## Minimum optical phonon frequency, density, volume per atom and maximum zone-centre phonon frequency without LO shift of crystals of space group I4/mmm

The minimum optical phonon frequency, density, volume per atom and maximum zone-centre phonon frequency without LO shift shown below for 13 crystals of space group I4/mmm were calculated with PET-OMat-S, with every run done in UPET 0.3.1.

```json
[
  {"crystal": "FeCo8", "min. optical phonon at Γ (cm⁻¹)": 161.74, "density (g/cm³)": 8.87, "volume per atom (Å³)": 10.965, "max. phonon at Γ, no LO shift (cm⁻¹)": 248.71},
  {"crystal": "NiAgRh2", "min. optical phonon at Γ (cm⁻¹)": 142.92, "density (g/cm³)": 10.88, "volume per atom (Å³)": 14.212, "max. phonon at Γ, no LO shift (cm⁻¹)": 231.87},
  {"crystal": "Pd3Pt5", "min. optical phonon at Γ (cm⁻¹)": 85.66, "density (g/cm³)": 17.41, "volume per atom (Å³)": 15.431, "max. phonon at Γ, no LO shift (cm⁻¹)": 213.30},
  {"crystal": "TaGe2", "min. optical phonon at Γ (cm⁻¹)": 144.85, "density (g/cm³)": 10.93, "volume per atom (Å³)": 16.516, "max. phonon at Γ, no LO shift (cm⁻¹)": 207.27},
  {"crystal": "Ba2SnO4", "min. optical phonon at Γ (cm⁻¹)": 84.45, "density (g/cm³)": 6.34, "volume per atom (Å³)": 17.114, "max. phonon at Γ, no LO shift (cm⁻¹)": 555.62},
  {"crystal": "ZrAu2", "min. optical phonon at Γ (cm⁻¹)": 95.79, "density (g/cm³)": 14.10, "volume per atom (Å³)": 19.044, "max. phonon at Γ, no LO shift (cm⁻¹)": 170.52},
  {"crystal": "NaFe2Sb2", "min. optical phonon at Γ (cm⁻¹)": 68.82, "density (g/cm³)": 5.92, "volume per atom (Å³)": 21.220, "max. phonon at Γ, no LO shift (cm⁻¹)": 240.46},
  {"crystal": "Al2AgS4", "min. optical phonon at Γ (cm⁻¹)": -195.40, "density (g/cm³)": 3.17, "volume per atom (Å³)": 21.738, "max. phonon at Γ, no LO shift (cm⁻¹)": 553.08},
  {"crystal": "Hf2Cd", "min. optical phonon at Γ (cm⁻¹)": 79.48, "density (g/cm³)": 11.78, "volume per atom (Å³)": 22.062, "max. phonon at Γ, no LO shift (cm⁻¹)": 142.45},
  {"crystal": "Hf2Pb3S7", "min. optical phonon at Γ (cm⁻¹)": -104.49, "density (g/cm³)": 6.63, "volume per atom (Å³)": 25.114, "max. phonon at Γ, no LO shift (cm⁻¹)": 374.76},
  {"crystal": "Sc2MnS4Cl2", "min. optical phonon at Γ (cm⁻¹)": -64.76, "density (g/cm³)": 2.23, "volume per atom (Å³)": 28.501, "max. phonon at Γ, no LO shift (cm⁻¹)": 368.63},
  {"crystal": "Ba2CuI2Cl4", "min. optical phonon at Γ (cm⁻¹)": -27.72, "density (g/cm³)": 3.85, "volume per atom (Å³)": 35.138, "max. phonon at Γ, no LO shift (cm⁻¹)": 300.18},
  {"crystal": "Na2PdI6", "min. optical phonon at Γ (cm⁻¹)": -64.02, "density (g/cm³)": 4.48, "volume per atom (Å³)": 37.646, "max. phonon at Γ, no LO shift (cm⁻¹)": 207.63}
]
```

The density ranges from 2.23 g/cm³ for Sc2MnS4Cl2 to 17.41 g/cm³ for Pd3Pt5. Crystals with a higher minimum optical phonon frequency tend to have a higher density as well, though not without exceptions. Compare FeCo8 and Pd3Pt5. The minimum optical phonon frequency of FeCo8 (161.74 cm⁻¹) is higher than that of Pd3Pt5 (85.66 cm⁻¹), but the density of FeCo8 (8.87 g/cm³) is lower than that of Pd3Pt5 (17.41 g/cm³). The 3 crystals that contain sulfur have a mean density of 4.01 g/cm³, compared with 9.46 g/cm³ for the rest. Pd3Pt5 and Ba2SnO4 have nearly the same minimum optical phonon frequency (85.66 cm⁻¹ and 84.45 cm⁻¹), but their density differs clearly: 17.41 g/cm³ against 6.34 g/cm³. In the phonon table, any negative frequency should be taken as an imaginary one. A structure with imaginary frequencies is not stable in the form that was computed.